Below are density of states near the Fermi level, surface energy and work function for 10 films that contain silver. All numbers come from PBEsol calculations run in VASP.

| crystal | crystal structure | film | DOS within 0.2 eV of the Fermi level (states/eV per atom) | surface energy (J/m²) | work function (eV) |
|---|---|---|---|---|---|
| Li2AgF6(100) | P4_2/mnm | 4.7 Å | 0.625 | 0.4 | 8.5 |
| Ag2F(10-10) | CdI2 type | 12.7 Å | 0.112 | 0.7 | 5.2 |
| CoAg(110) | P4/nmm | 5.8 Å | 0.690 | 1.6 | 4.6 |
| AlCu2Ag2(110) | I4mm | 8.4 Å | 0.377 | 1.3 | 4.6 |
| Cu2AgSn(001) | Cmcm | 8.8 Å | 0.301 | 0.9 | 4.6 |
| CdAg3(100) | Pnnm | 7.5 Å | 0.365 | 1.0 | 4.5 |
| Co2CuAg(010) | Cm | 7.7 Å | 1.006 | 1.8 | 4.4 |
| Li2InAg(110) | F-43m | 4.6 Å | 0.473 | 0.8 | 3.5 |
| Li4AlCu2Ag(11-20) | R-3m | 10.6 Å | 0.402 | 0.8 | 3.4 |
| SrZn2Ag(110) | P4/mmm | 9.7 Å | 0.556 | 0.4 | 3.0 |

At 1.006 states/eV per atom, the density of states near the Fermi level of Co2CuAg(010) is the highest in the set, while Ag2F(10-10) sits at the bottom with 0.112 states/eV per atom. Plotted against each other, density of states near the Fermi level and work function show no clear pattern for these crystals.